### Computed density of states near the Fermi level and defect formation energy in point defects in crystals that contain niobium

The values in this table were calculated, not taken from elsewhere: density of states near the Fermi level and defect formation energy for 17 point defects in crystals that contain niobium, from r2SCAN runs in VASP.

| crystal | crystal structure | defect | DOS within 0.4 eV of the Fermi level (states/eV per atom) | defect formation energy (eV) |
|---|---|---|---|---|
| Nb3S4 | P6_3/m | S vacancy (6-fold site), cell of 27 atoms | 0.46 | 3.562 |
| HfNb3Al2C2 | P3m1 | Al vacancy (next to 6 Al and 6 Nb), cell of 31 atoms | 0.37 | 3.126 |
| NbAl6W | C2/m | C interstitial, cell of 25 atoms | 0.34 | 1.868 |
| Nb2PC | P6_3/mmc | P vacancy, cell of 31 atoms | 0.36 | 2.558 |
| Nb5C2N3 | Cm | Nb vacancy (site 5 of 5), cell of 29 atoms | 0.38 | 3.916 |
| Hf2TiNb3N6 | P3m1 | Ti vacancy, cell of 47 atoms | 0.30 | 3.656 |
| TaNbC2 | P2/m | Nb vacancy (site 2 of 2), cell of 23 atoms | 0.29 | 4.297 |
| Nb3Sn | Pm-3n | Nb vacancy, cell of 31 atoms | 0.99 | 2.067 |
| Nb | bcc | H interstitial, cell of 33 atoms | 1.26 | -0.513 |
| Nb10Si6C | P-31m | Si-on-Nb antisite (site 1 of 3), cell of 34 atoms | 0.43 | 1.847 |
| Ta7Nb9 | Pm-3m | Nb vacancy (next to 8 Nb), cell of 31 atoms | 1.18 | 2.528 |
| TaNb2VO8 | Cmm2 | Nb vacancy (site 2 of 2), cell of 23 atoms | 0.20 | 4.183 |
| NbRuO4 | Cmmm | O vacancy (next to 1 Nb and 2 Ru), cell of 23 atoms | 0.48 | 4.293 |
| Ta5NbN3 | Cm | Ta interstitial, cell of 28 atoms | 0.40 | 9.643 |
| TiNbGe4 | F222 | Ge vacancy (14-fold site), cell of 35 atoms | 0.34 | 1.075 |
| HfNbC2 | R-3m | C vacancy, cell of 27 atoms | 0.27 | 0.971 |
| ZrHf2NbN4 | Cmmm | C interstitial, cell of 33 atoms | 0.31 | 6.498 |

I could not see any clear link between the defect formation energy and the density of states near the Fermi level in these results. A close pair in defect formation energy was the P vacancy in Nb2PC and the Nb vacancy in Ta7Nb9, at 2.558 eV and 2.528 eV. Their density of states near the Fermi level was not close at all: 0.36 states/eV per atom and 1.18 states/eV per atom.

The defects were neutral, and their energies were for atoms exchanged with the pure elements.